Crystals of space group P6_3/mmc compared by bulk modulus, shear modulus, volume per atom and band gap

Here we compare 8 crystals of space group P6_3/mmc by their bulk modulus, shear modulus, volume per atom and band gap. All values come from calculations with PBEsol in CP2K 2026.2.

```
crystal,bulk modulus (GPa),shear modulus (GPa),volume per atom (Å³),band gap (eV)
Al,80,29,16.49,0.0
Ta2PC,256,162,13.24,0.0
Hf2SN2,182,82,13.81,0.8
LaNbGe3,104,66,20.86,0.0
AlInSe3,64,22,24.55,0.0
SiGe,76,54,21.88,0.2
SiSn,57,36,27.80,0.2
AlInS3,84,32,20.63,1.0
```

Crystals with a larger volume per atom mostly have a lower bulk modulus. Compare LaNbGe3 with Al: the volume per atom is 20.86 Å³ for LaNbGe3 and 16.49 Å³ for Al, while the bulk modulus is 104 GPa and 80 GPa. So the crystal with the larger volume per atom here has the higher bulk modulus. Crystals that contain aluminium, 3 in this table, reach a mean bulk modulus of 76 GPa, while the others average 135 GPa.